# Films with (11-20) faces: mean nearest-neighbour distance and surface energy

The table below covers 11 films with (11-20) faces and gives the mean nearest-neighbour distance and surface energy of each. SevenNet-l3i5 calculations in SevenNet 0.13.0 supply every value.

```
crystal	crystal structure	film	mean nearest-neighbour distance (Å)	surface energy (J/m²)
AgSnBi(11-20)	R-3m	4.5 Å	2.8641	0.278
MgHgTeSe(11-20)	R3m	4.4 Å	2.6191	0.165
NaYS2(11-20)	R-3m	3.9 Å	2.6122	0.631
CoRu(11-20)	R-3m	7.7 Å	2.4695	2.561
Al4GaAs5(11-20)	R3m	4.1 Å	2.4358	0.548
AlP(11-20)	wurtzite	3.9 Å	2.3299	0.714
YScO3(11-20)	R3c	8.3 Å	2.0966	1.167
MgSnN2(11-20)	R3m	5.1 Å	2.0184	1.318
MgZn3O4(11-20)	R3m	4.8 Å	1.9128	1.016
GaN(11-20)	wurtzite	4.8 Å	1.8910	1.612
GaAlN2(11-20)	P3m1	7.9 Å	1.8745	1.919
```

The data show a tendency for the surface energy to fall as the mean nearest-neighbour distance rises, so crystals with a larger mean nearest-neighbour distance mostly show a lower surface energy. CoRu(11-20) and MgZn3O4(11-20) run against this tendency: CoRu(11-20) has the larger mean nearest-neighbour distance (2.4695 Å against 1.9128 Å), yet its surface energy is higher (2.561 J/m² against 1.016 J/m²). At 2.561 J/m², the surface energy of CoRu(11-20) is the highest in the table. MgHgTeSe(11-20) sits at the other end with 0.165 J/m². The mean nearest-neighbour distance hardly separates CoRu(11-20) (2.4695 Å) from Al4GaAs5(11-20) (2.4358 Å), yet their surface energies differ clearly, at 2.561 J/m² and 0.548 J/m².